### Table of ionisation energy and minimum direct gap for films that contain oxygen

Below are 7 films that contain oxygen. For each, the ionisation energy and minimum direct gap are given. The values come from r2SCAN+D4 calculations in VASP. A relaxation with PBE preceded these calculations.

\begin{tabular}{lrrrr}
\hline
crystal & crystal structure & film & ionisation energy (eV) & minimum direct gap (eV) \\
\hline
CdO(110) & zinc blende & 14.6 Å & 5.870 & 0.55 \\
Mg3ZnO4(11-20) & P3m1 & 8.2 Å & 5.676 & 2.77 \\
Al2O3(0001) & R-3c & 6.6 Å & 7.235 & 5.75 \\
LaCuSO(100) & P4/nmm & 8.0 Å & 4.064 & 2.09 \\
MgO(110) & zinc blende & 6.5 Å & 5.835 & 3.65 \\
Li2SO4(001) & P2\_1/c & 8.0 Å & 7.357 & 6.49 \\
SiO2(001) & P4\_12\_12 & 7.1 Å & 8.451 & 4.13 \\
\hline
\end{tabular}

Of all entries, Li2SO4(001) has the largest minimum direct gap: 6.49 eV. At the other end is CdO(110), with 0.55 eV. The minimum direct gap and the ionisation energy tend to rise together. A larger minimum direct gap usually comes with a higher ionisation energy. Not every pair fits. For Mg3ZnO4(11-20) the minimum direct gap is 2.77 eV and the ionisation energy is 5.676 eV. For CdO(110) they are 0.55 eV and 5.870 eV. The ionisation energy of Mg3ZnO4(11-20) is lower, although its minimum direct gap is larger.